The table lists the maximum gap near the Fermi level and distance to the site's neighbours of 9 point defects in crystals that contain carbon. All values were calculated with GFN1-xTB in tblite 0.8.0.

| crystal | crystal structure | defect | max. gap near the Fermi level (eV) | mean distance to neighbours (Å) |
|---|---|---|---|---|
| SiC | P6_3mc | P-doped, −1% biaxial strain in the (0001) plane, cell of 32 atoms | 0.716 | 2.20 |
| TiSi4C5 | R3m | Sb-doped, cell of 40 atoms | 0.902 | 2.11 |
| Si5SnC6 | R3 | 5% Sb | 1.258 | 2.24 |
| Si7SnC8 | R3m | 14.3% Ga | 1.292 | 2.04 |
| GeC | P6_3mc | 6.25% N, −2% biaxial strain in the (0001) plane | 1.412 | 2.06 |
| Si3SnC4 | R3m | In-doped, cell of 32 atoms | 1.446 | 2.17 |
| Si4SnC5 | R3m | 5% N | 1.792 | 1.95 |
| Si6SnC7 | R3m | 5.56% Ga | 1.870 | 2.06 |
| C | I4_1/amd | P-doped, −1% biaxial strain in the (001) plane, cell of 32 atoms | 5.493 | 1.72 |

Of all crystals in the table, Si5SnC6 with 5% Sb has the largest distance to the site's neighbours, at 2.24 Å. The smallest distance to the site's neighbours belongs to P-doped C, at 1.72 Å. Look at the maximum gap near the Fermi level and the distance to the site's neighbours side by side. Where the maximum gap near the Fermi level is larger, the distance to the site's neighbours is mostly smaller. In-doped Si3SnC4 and Si7SnC8 with 14.3% Ga do not fit the tendency. In-doped Si3SnC4 has a larger maximum gap near the Fermi level (1.446 eV, against 1.292 eV for Si7SnC8 with 14.3% Ga). Its distance to the site's neighbours is larger all the same (2.17 Å, against 2.04 Å).